Results for films that contain tin: density of states near the Fermi level, work function and maximum atomic spin moment

We ran PBE calculations in VASP 6.6.1 for 10 films that contain tin, and the table gives their density of states near the Fermi level, work function and maximum atomic spin moment.

```
crystal          crystal structure                     film  DOS within 0.2 eV of the Fermi level (states/eV per atom)  work function (eV)  max. spin moment of an atom (μB)
Zr2Ti9Sn(0001)                   –   7 Å, Zr at the surface                                                       1.92                4.06                             0.222
Ti9SnPb2(0001)                   –   7 Å, Pb at the surface                                                       1.31                4.11                             0.723
VCo2Sn(110)                Heusler                    6.4 Å                                                       1.25                4.45                             0.860
CoNiCuSn(010)               P2_1/m                    6.4 Å                                                       0.98                4.54                             1.511
Fe3Sn2Sb4(010)                   –  10 Å, Sn at the surface                                                       0.92                4.12                             1.929
Na2Fe2SnAs(100)                  –   8 Å, Sn at the surface                                                       0.88                3.51                             2.159
Fe2SnSb3(010)                    –  13 Å, Sn at the surface                                                       0.80                4.03                             1.646
ZnFeNiSn(110)                 P4mm                    4.3 Å                                                       0.80                4.37                             2.531
TiCo2Sn(110)               Heusler                    8.6 Å                                                       0.70                4.24                             0.858
Mn2GaSn(101)                     –   9 Å, Sn at the surface                                                       0.65                4.07                             2.711
```

No crystal here exceeds the maximum atomic spin moment of Mn2GaSn(101), which is 2.711 μB, and none falls below that of Zr2Ti9Sn(0001), which is 0.222 μB. Crystals with a higher density of states near the Fermi level mostly have a smaller maximum atomic spin moment. Fe3Sn2Sb4(010) and TiCo2Sn(110) go against this. The density of states near the Fermi level is 0.92 states/eV per atom for Fe3Sn2Sb4(010) and 0.70 states/eV per atom for TiCo2Sn(110), while the maximum atomic spin moment is 1.929 μB for Fe3Sn2Sb4(010) and 0.858 μB for TiCo2Sn(110), so Fe3Sn2Sb4(010) has the larger maximum atomic spin moment despite its higher density of states near the Fermi level. The 3 crystals that contain titanium have a mean maximum atomic spin moment of 0.601 μB. The others average 1.907 μB.